**Calculated mean nearest-neighbour distance, ionisation energy, electron affinity and band gap of films with (11-20) faces**

This table contains 10 films with (11-20) faces. For each, the mean nearest-neighbour distance, ionisation energy, electron affinity and band gap were calculated with PW91 in SIESTA.

```
crystal,crystal structure,film,mean nearest-neighbour distance (Å),ionisation energy (eV),electron affinity (eV),band gap (eV)
SiPbC2(11-20),P3m1,5.1 Å,1.87,4.5,4.17,0.32
GaInN2(11-20),–,"8 Å, In at the surface",1.99,5.4,4.62,0.78
Al2PN(11-20),R3m,5.2 Å,1.99,5.1,4.28,0.84
MgZnO2(11-20),R-3m,6.0 Å,2.02,4.6,3.53,1.07
In2PN(11-20),P3m1,5.8 Å,2.26,5.1,4.55,0.59
Cd2SeS(11-20),R-3m,4.0 Å,2.55,5.3,4.10,1.18
MgSe(11-20),wurtzite,6.3 Å,2.56,6.0,3.22,2.82
CdHgTeSe(11-20),R3m,6.8 Å,2.71,5.2,3.92,1.27
SiGe2Pb3(11-20),P3m1,4.5 Å,2.76,4.3,3.95,0.38
MgTe(11-20),–,"9 Å, Te at the surface",2.78,5.9,3.11,2.75
```

In the table, the ionisation energy of MgSe(11-20) (6.0 eV) is the highest, and that of SiGe2Pb3(11-20) (4.3 eV) the lowest. Ordering the crystals by ionisation energy shows that the band gap is generally larger where the ionisation energy is higher. Compared with MgZnO2(11-20), GaInN2(11-20) has a higher ionisation energy (5.4 eV against 4.6 eV) but a band gap that is smaller (0.78 eV against 1.07 eV). This pair runs against the tendency. A mean ionisation energy of 5.5 eV is found for the 3 crystals that contain selenium, compared with 5.0 eV for the rest.